Crystals of two elements compared by Fermi velocity, maximum atomic spin moment and density of states near the Fermi level

For 10 crystals of two elements, the table gives Fermi velocity, maximum atomic spin moment and density of states near the Fermi level as calculated with r2SCAN in VASP. The column of mean atomic mass follows from the formula alone.

| crystal | structure | mean atomic mass (u) | mean Fermi velocity (×10⁵ m/s) | max. spin moment of an atom (μB) | DOS within 0.2 eV of the Fermi level (states/eV per atom) |
|---|---|---|---|---|---|
| CoH | rock salt | 30 | 4.0 | 1.5 | 0.440 |
| CrC | rock salt | 32 | 2.6 | 2.2 | 0.464 |
| CoNi | P4/mmm | 59 | 4.6 | 1.9 | 0.693 |
| VRh | CsCl type | 77 | 3.3 | 1.6 | 1.137 |
| NiPd | R-3m | 83 | 5.0 | 1.0 | 0.569 |
| CoPd | P4/mmm | 83 | 4.3 | 2.1 | 0.802 |
| Co3W | Cu3Au type | 90 | 3.3 | 0.5 | 0.344 |
| NiPd3 | Cu3Au type | 94 | 2.9 | 1.0 | 1.335 |
| HfRu3 | Cu3Au type | 120 | 4.9 | 0.1 | 1.044 |
| MnPt | R-3m | 125 | 5.2 | 3.9 | 0.680 |

At the top of the range, MnPt reaches a maximum atomic spin moment of 3.9 μB. At the bottom stands HfRu3 with 0.1 μB. In this table the mean atomic mass and the maximum atomic spin moment show no clear relation.